Mean nearest-neighbour distance, elastic constant C13 and density for a set of crystals of two elements

The table below gives calculated values of the mean nearest-neighbour distance, elastic constant C13 and density for 20 crystals of two elements. All calculations used PET-OMAD-S as implemented in UPET.

```
crystal	structure	mean nearest-neighbour distance (Å)	C13 (GPa)	density (g/cm³)
SO2	P4_32_12	1.46	2.2	1.694
V3Pt4	I4/mmm	2.60	184.4	15.494
Sc2C	P-3m1	2.26	20.0	3.215
Si2Ge	P3m1	2.37	40.8	3.429
Au5Sb	R32	2.89	124.3	16.928
Ag3As	P6_3/mmc	2.63	59.3	9.100
CdCu5	P6/mmm	2.48	78.9	8.799
ZrBe12	I4/mmm	2.18	44.1	2.843
LaCl3	P6_3/m	2.96	21.6	3.728
HgAs2	I4_122	2.54	34.4	7.648
Ge11Sn3	R3m	2.50	31.7	5.426
Al2In	P-3m1	2.88	42.6	4.766
RbN3	P4/mmm	1.66	12.0	2.756
LiBr	wurtzite	2.51	17.0	2.943
BeF2	P3_121	1.55	5.0	2.292
ZnBe5	P6/mmm	2.19	18.8	3.321
BaSi2	P6/mmm	2.73	30.6	4.388
MgBe3	P-6m2	2.35	33.7	1.854
Ta3C2	R3m	2.16	174.5	14.958
Ge3N4	P6_3/m	1.84	92.7	5.254
```

- Across the table, elastic constant C13 and density broadly rise together.
- One departure from this trend involves ZrBe12 and BaSi2: although the elastic constant C13 of ZrBe12 is higher (44.1 GPa versus 30.6 GPa), its density, 2.843 g/cm³, is lower than that of BaSi2, 4.388 g/cm³.
- At 184.4 GPa, the elastic constant C13 of V3Pt4 is the highest in the table. That of SO2, 2.2 GPa, is the lowest.